## Net spin moment per atom, density and mean nearest-neighbour distance for a set of crystals of four elements

The table lists net spin moment per atom, density and mean nearest-neighbour distance for 13 crystals of four elements. All values were calculated with PBE in GPAW.

| crystal | structure | net moment per atom (μB) | density (g/cm³) | mean nearest-neighbour distance (Å) |
|---|---|---|---|---|
| TiNbAl2Co4 | P4/mmm | 0.375 | 6.949 | 2.5535 |
| ZnCrSeS | Cm | 0.000 | 4.359 | 2.3816 |
| RbKCo2F6 | Fm-3m | 0.000 | 4.180 | 2.2398 |
| Sr2NbVO6 | P4/mmm | 0.184 | 5.440 | 2.1514 |
| LaYCr2O6 | R3 | 0.000 | 6.120 | 2.0486 |
| Sr2HfRuO6 | I4/m | 0.200 | 6.933 | 2.1356 |
| CoNiCuPd | Pmm2 | 0.652 | 9.624 | 2.5155 |
| Co2Ni2SiGe | P-6m2 | 0.120 | 8.191 | 2.3457 |
| AlGaFe2F10 | C2/m | 0.571 | 3.659 | 1.8776 |
| FeH2SeO5 | C2/c | 0.444 | 3.473 | 1.5046 |
| MnHgPI | P3m1 | 0.750 | 6.446 | 2.7519 |
| Cd3CoAgRu3 | P4mm | 0.340 | 10.130 | 2.7006 |
| Cs2NaFeF6 | Fm-3m | 0.500 | 4.343 | 2.2704 |

MnHgPI and FeH2SeO5 mark the two ends of the range in mean nearest-neighbour distance, with 2.7519 Å and 1.5046 Å. On the whole, density follows mean nearest-neighbour distance: where the mean nearest-neighbour distance is larger, the density tends to be higher. ZnCrSeS and Sr2HfRuO6 go against this: ZnCrSeS has the larger mean nearest-neighbour distance of the two (2.3816 Å against 2.1356 Å), yet its density is lower, 4.359 g/cm³ against 6.933 g/cm³. Similar mean nearest-neighbour distances (2.5535 Å for TiNbAl2Co4, 2.5155 Å for CoNiCuPd) do not bring similar densities here: 6.949 g/cm³ against 9.624 g/cm³. These results say nothing about whether every crystal here can be made. Some are known only on paper.